# Table of band gap and volume per atom: crystals that contain oxygen

Calculated values of band gap and volume per atom follow for 11 crystals that contain oxygen. Method: optB86b-vdW+U. Program: VASP.

| crystal | structure | band gap (eV) | volume per atom (Å³) |
|---|---|---|---|
| LiGaO2 | P4mm | 0.000 | 13.106 |
| GaCuO2 | P6_3/mmc | 1.173 | 11.097 |
| Cu6SiO8 | F-43m | 0.580 | 14.159 |
| SiPb6O8 | F-43m | 2.110 | 19.798 |
| CeO2 | fluorite | 2.268 | 13.671 |
| SiSn6O8 | F-43m | 1.405 | 18.382 |
| GaHgO2 | P4mm | 0.000 | 14.758 |
| BaTiSnPbO6 | Pm | 2.184 | 13.531 |
| InCuO2 | P6_3/mmc | 0.501 | 13.887 |
| GaAgO2 | P4/mmm | 0.000 | 12.822 |
| AlCuO2 | P6_3/mmc | 2.247 | 10.039 |

Knowing the volume per atom of a crystal in this table says little about its band gap.